The table lists the maximum shift of a host atom and maximum atomic spin moment of 11 point defects in crystals that contain silver, calculated with PBEsol in the unnamed code.

```
crystal     crystal structure                                                                defect  max. shift of a host atom (Å)  max. spin moment of an atom (μB)
LiTa2AgO6                  R3                            Ta vacancy (site 2 of 2), cell of 39 atoms                          1.176                             0.288
ScV2AgO7                   C2                             O vacancy (site 3 of 4), cell of 32 atoms                          0.966                             0.584
AlGaAg2S4                 I-4                                    Ag-on-S antisite, cell of 32 atoms                          0.669                             0.084
CoCu2Ag                  Pmm2                                      C interstitial, cell of 33 atoms                          0.380                             1.572
TaCr3Ag2S8               R-3m                                          Ag vacancy, cell of 27 atoms                          0.315                             2.689
CrAg2O2                 P-3m1                                          Cr vacancy, cell of 34 atoms                          0.247                             1.869
CrAgS2                    R3m  Ag vacancy, −2% biaxial strain in the (0001) plane, cell of 27 atoms                          0.243                             2.509
Cr4InAgSe8              F-43m                                   Ag-on-Cr antisite, cell of 28 atoms                          0.216                             2.751
ZnAg2O4              I4_1/amd                                   Ag-on-Zn antisite, cell of 28 atoms                          0.158                             0.201
RbKAlAgF6               F-43m                                           K vacancy, cell of 39 atoms                          0.131                             0.176
Fe3Ag              Cu3Au type                                   Fe-on-Ag antisite, cell of 32 atoms                          0.050                             2.589
```

No clear link between maximum shift of a host atom and maximum atomic spin moment appears here. The maximum shift of a host atom ranges from 0.050 Å for the Fe-on-Ag antisite in Fe3Ag to 1.176 Å for the Ta vacancy in LiTa2AgO6. Of the crystals, 4 contain oxygen. Their mean maximum shift of a host atom is 0.637 Å, against 0.286 Å for the rest.